For 7 crystals of space group Cmme we give the effective electron mass, lattice parameter c and band gap. All values were computed with PBE using VASP 6.6.1.

| crystal | electron mass (mₑ) | c (Å) | band gap (eV) |
|---|---|---|---|
| Mg3AsP | 0.294 | 6.115 | 0.5 |
| Y2ScInN4 | 0.305 | 6.756 | 0.8 |
| Cd2ClOF | 0.283 | 6.014 | 0.9 |
| LiCuO | 0.538 | 4.415 | 1.2 |
| AgAuSe | 0.483 | 5.450 | 1.4 |
| NaAuSe | 0.518 | 4.931 | 1.8 |
| Mg2ZnSiO5 | 0.334 | 4.625 | 2.4 |

At 0.538 mₑ, the effective electron mass of LiCuO is the largest in the table. That of Cd2ClOF, 0.283 mₑ, is the smallest. Where the effective electron mass is larger, the lattice parameter c is mostly smaller. Compare Y2ScInN4 with Cd2ClOF: the effective electron mass is 0.305 mₑ and 0.283 mₑ respectively, so Y2ScInN4 has the larger effective electron mass, yet its lattice parameter c is larger (6.756 Å against 6.014 Å).